For 10 films with (010) faces, we calculated the mean nearest-neighbour distance and density of states near the Fermi level with PBE, running SIESTA. Here is what came out.

| crystal | crystal structure | film | mean nearest-neighbour distance (Å) | DOS within 0.2 eV of the Fermi level (states/eV per atom) |
|---|---|---|---|---|
| TaAl(010) | Cmmm | 6.3 Å | 2.8023 | 0.6 |
| NbWMo(010) | Fmm2 | 4.6 Å | 2.6315 | 1.1 |
| In2Ni3Bi2(010) | C2/m | 10.4 Å | 2.6286 | 0.6 |
| VNi2(010) | Immm | 8.8 Å | 2.4878 | 1.3 |
| Ni2Pd2Si3Ge(010) | – | 11 Å, Ge at the surface | 2.3844 | 0.5 |
| NiPtSi2(010) | Pmn2_1 | 10.8 Å | 2.3599 | 0.3 |
| Ni2PdPtSi4(010) | – | 12 Å, Pd at the surface | 2.3560 | 0.5 |
| Ni2SiGe(010) | P2_1/m | 8.5 Å | 2.2996 | 0.4 |
| CoNi2PtSi4(010) | – | 12 Å, Co at the surface | 2.2916 | 0.5 |
| Si2GeSnC2(010) | Cm | 5.2 Å | 2.0116 | 0.4 |

Of the crystals in the table, TaAl(010) has the largest mean nearest-neighbour distance, at 2.8023 Å, and Si2GeSnC2(010) the smallest, at 2.0116 Å. Where the mean nearest-neighbour distance is larger, the density of states near the Fermi level is usually higher too. The trend does not hold for NiPtSi2(010) compared with CoNi2PtSi4(010). With 2.3599 Å against 2.2916 Å, NiPtSi2(010) has the larger mean nearest-neighbour distance, but its density of states near the Fermi level of 0.3 states/eV per atom is lower than that of CoNi2PtSi4(010), which is 0.5 states/eV per atom. With a mean nearest-neighbour distance of 2.6315 Å for NbWMo(010) and 2.6286 Å for In2Ni3Bi2(010), the two are close, yet the density of states near the Fermi level is 1.1 states/eV per atom for NbWMo(010) and 0.6 states/eV per atom for In2Ni3Bi2(010).